**Table of mean nearest-neighbour distance and band gap for crystals of four elements**

We now look at 18 crystals of four elements. Their mean nearest-neighbour distance and band gap, as given below, come from SCAN calculations carried out in VASP 6.6.1.

| crystal | structure | mean nearest-neighbour distance (Å) | band gap (eV) |
|---|---|---|---|
| CaZrAl2O6 | P4/mmm | 1.9641 | 2.2 |
| MnFeCoNi9 | P4mm | 2.4590 | 0.0 |
| AlGaIn2N4 | P-4m2 | 1.9926 | 1.0 |
| TaVCr3N5 | Cm | 2.0137 | 0.0 |
| MgZn2CdO4 | Pm | 1.9753 | 1.2 |
| ZrSiGeO6 | P2 | 1.6952 | 5.0 |
| SnPbSeS | R3m | 2.8607 | 0.5 |
| Ba2CaMoO6 | Fm-3m | 2.1681 | 2.5 |
| BaHfP2O8 | P-3m1 | 1.6832 | 5.1 |
| YSc2AlO6 | P-6m2 | 2.0156 | 3.9 |
| LuYAl2O6 | P-3m1 | 1.9226 | 4.2 |
| ScTaSn2O6 | Fm-3m | 2.1606 | 2.2 |
| LaScSi2O7 | C2 | 1.7307 | 5.3 |
| AlGaInN3 | Cm | 1.9422 | 1.7 |
| Sc2AlBiO6 | P-6m2 | 2.0370 | 2.3 |
| WMoSi2Ge2 | Cm | 2.6047 | 0.0 |
| Ba2LaTaO6 | R-3 | 2.1801 | 4.2 |
| Al3NiIrRu | P3m1 | 2.5122 | 0.0 |

Crystals with a larger band gap mostly have a smaller mean nearest-neighbour distance, although this is a tendency rather than a strict rule. An exception appears with Ba2LaTaO6 and MgZn2CdO4. The mean nearest-neighbour distance of Ba2LaTaO6 is larger (2.1801 Å, against 1.9753 Å for MgZn2CdO4), even though Ba2LaTaO6 has the larger band gap (4.2 eV, against 1.2 eV). Ba2CaMoO6 and AlGaIn2N4 form a further exception. The band gap of Ba2CaMoO6 is larger (2.5 eV against 1.0 eV for AlGaIn2N4), while the mean nearest-neighbour distance of Ba2CaMoO6 is larger, with 2.1681 Å against 1.9926 Å. The mean band gap is 3.5 eV among the 11 crystals that contain oxygen and 0.5 eV among the rest.